# Density of states near the Fermi level, maximum atomic spin moment, change in volume per atom and substitution energy for a set of copper-doped crystals

For 12 copper-doped crystals, I calculated the density of states near the Fermi level, maximum atomic spin moment, change in volume per atom and substitution energy with PBEsol in the unnamed plane-wave code. The results are in the table below.

```
crystal,crystal structure,defect,DOS within 0.4 eV of the Fermi level (states/eV per atom),max. spin moment of an atom (μB),change in volume (%),substitution energy (eV)
MnAlFeAu,F-43m,"Cu-doped, cell of 32 atoms",0.610,3.06,-1.467,0.22
MnZnS2,P4/mmm,"Cu-doped, cell of 32 atoms",0.309,3.88,-0.624,0.29
MnPd,CsCl type,"Cu-doped, cell of 32 atoms",0.618,3.87,-0.542,-0.25
Mn2Fe2Co,I4mm,"Cu-doped, cell of 25 atoms",1.138,2.39,-0.503,0.35
CeMgPd,P-62m,"Cu-doped, cell of 27 atoms",3.115,0.63,-0.215,1.44
Ti2MnFeO6,R3,"Cu-doped, cell of 40 atoms",0.337,3.48,-0.203,1.21
FeAu7,I4/mmm,"Cu-doped, cell of 32 atoms",0.601,3.13,-0.185,-0.94
FeNi6Pt,Fm-3m,"Cu-doped, cell of 32 atoms",1.155,2.96,-0.107,0.04
MnAlCo2,Heusler,"Cu-doped, cell of 32 atoms",0.730,2.68,0.137,1.00
Co3NiB2,Cmmm,"Cu-doped, cell of 36 atoms",0.942,1.03,0.235,0.50
LiCo2O4,Imma,"Cu-doped, cell of 28 atoms",0.645,2.23,0.864,2.11
Co2Si,Pnma,"Cu-doped, cell of 24 atoms",0.924,0.37,0.866,0.70
```

In the table, Cu-doped MnZnS2 has the largest maximum atomic spin moment and Cu-doped Co2Si the smallest maximum atomic spin moment, with values of 3.88 μB and 0.37 μB respectively. There is a general tendency for the density of states near the Fermi level to be lower where the maximum atomic spin moment is larger. This does not hold for Cu-doped FeNi6Pt and Cu-doped LiCo2O4. The maximum atomic spin moment of Cu-doped FeNi6Pt is larger, at 2.96 μB against 2.23 μB, but its density of states near the Fermi level is higher, at 1.155 states/eV per atom against 0.645 states/eV per atom. Of the crystals in the table, 6 contain manganese. Their mean maximum atomic spin moment is 3.23 μB, while that of the others is 1.73 μB.

The defects are neutral, and their energies refer to atoms exchanged with the pure elements.